Using Quantum ESPRESSO at the PBE level, we calculated the minimum direct gap, longitudinal speed of sound and elastic constant C12 of 9 crystals of four elements. The values are listed below.

| crystal | minimum direct gap (eV) | longitudinal speed of sound (km/s) | C12 (GPa) |
|---|---|---|---|
| CaLiInF6 (P-31c) | 5.53 | 4.94 | 39.82 |
| Cs2NaBiF6 (Fm-3m) | 5.19 | 3.16 | 19.38 |
| Li2TaSbO6 (R-3) | 3.32 | 6.70 | 57.77 |
| Li2WGeO6 (R-3) | 3.09 | 7.01 | 66.36 |
| RbKCd2F6 (Fm-3m) | 3.06 | 4.43 | 31.05 |
| Sc2GaInO6 (P-3m1) | 2.07 | 6.54 | 195.94 |
| BaSrTeO (P4/mmm) | 1.26 | 3.87 | 31.14 |
| ZnCd3SeS3 (P3m1) | 1.05 | 4.10 | 42.39 |
| Li4PbSe2I2 (P4/mmm) | 0.87 | 3.02 | 18.30 |

There is a general tendency for the longitudinal speed of sound to rise with the elastic constant C12: a higher elastic constant C12 mostly goes with a higher longitudinal speed of sound. Compare Sc2GaInO6 with Li2TaSbO6: Sc2GaInO6 has the higher elastic constant C12 (195.94 GPa against 57.77 GPa) but the lower longitudinal speed of sound (6.54 km/s against 6.70 km/s). Li2WGeO6 has the highest longitudinal speed of sound in the table, at 7.01 km/s, whereas the lowest longitudinal speed of sound belongs to Li4PbSe2I2, at 3.02 km/s.